### Oxygen vacancies: calculated outward shift of the neighbours, maximum shift of a host atom and defect formation energy

The following table gives calculated outward shift of the neighbours, maximum shift of a host atom and defect formation energy for 10 oxygen vacancies. The calculations used r2SCAN+D4 and were carried out in the unnamed code.

```
crystal    crystal structure                                                     defect  mean outward shift of neighbours (Å)  max. shift of a host atom (Å)  defect formation energy (eV)
MgZnO2                  R-3m                 O vacancy (next to 6 Mg), cell of 31 atoms                                   0.0                            0.0                         7.461
Ba6NO3F2                C2/m                  O vacancy (site 1 of 2), cell of 35 atoms                                   0.1                            0.1                         6.494
Ca3InO                 Pm-3m                                O vacancy, cell of 34 atoms                                   0.1                            0.1                         6.809
Ba2SiO4                 Pnma                  O vacancy (site 1 of 3), cell of 27 atoms                                  -0.1                            0.1                         6.249
ThSiO4              I4_1/amd                                O vacancy, cell of 35 atoms                                  -0.2                            0.2                         6.401
In4AsPO10                 P1                 O vacancy (site 5 of 10), cell of 31 atoms                                  -0.3                            0.3                         2.807
LaAgO2              P6_3/mmc                                O vacancy, cell of 31 atoms                                  -0.3                            0.3                         4.574
Bi2SeO5                 Aem2                  O vacancy (site 4 of 6), cell of 31 atoms                                  -0.2                            0.5                         2.634
InCu7O4                 C2/m                  O vacancy (3-fold site), cell of 23 atoms                                  -0.2                            0.5                         2.528
InGaZnO4                Imma  O vacancy (next to 2 Ga, 1 In and 1 Zn), cell of 27 atoms                                  -0.1                            0.7                         4.778
```

The highest defect formation energy in the table belongs to the O vacancy in MgZnO2, and the lowest defect formation energy belongs to the O vacancy in InCu7O4. Sorting by maximum shift of a host atom and by defect formation energy gives broadly opposite orders, since crystals with a larger maximum shift of a host atom tend to have a lower defect formation energy. When the O vacancy in InGaZnO4 and the O vacancy in In4AsPO10 are compared, the tendency is reversed: the O vacancy in InGaZnO4 has the larger maximum shift of a host atom, 0.7 Å against 0.3 Å, yet its defect formation energy is higher, 4.778 eV against 2.807 eV.